The table lists the lattice parameter c and formation energy of 10 crystals of space group F222 that contain silicon, calculated with PET-MAD-S 1.6 in UPET.

```
crystal	c (Å)	formation energy (eV/atom)
ZrWSi4	8.82	-0.3060
HfWSi4	8.79	-0.2959
NbWSi4	8.77	-0.3650
HfTiSi4	8.72	-0.4768
TiMoSi2Ge2	8.66	-0.3424
TiWSi4	8.62	-0.3875
TiSiGe	8.61	-0.4394
TiMoSi4	8.59	-0.4714
TiTaSi4	8.57	-0.5114
TiVSi4	8.43	-0.4828
```

A higher formation energy mostly goes with a larger lattice parameter c in this table. Compare TiWSi4 with HfTiSi4. The formation energy of TiWSi4 is higher (−0.3875 eV/atom against −0.4768 eV/atom), while its lattice parameter c is smaller (8.62 Å against 8.72 Å). Splitting the table, the 7 crystals that contain titanium give a mean lattice parameter c of 8.60 Å and the remaining ones 8.79 Å. For the lattice parameter c, the extremes are ZrWSi4 at 8.82 Å and TiVSi4 at 8.43 Å. For TiWSi4 8.62 Å, ZrWSi4 8.82 Å, HfWSi4 8.79 Å, where a single element moves down its group, the lattice parameter c shows no steady trend.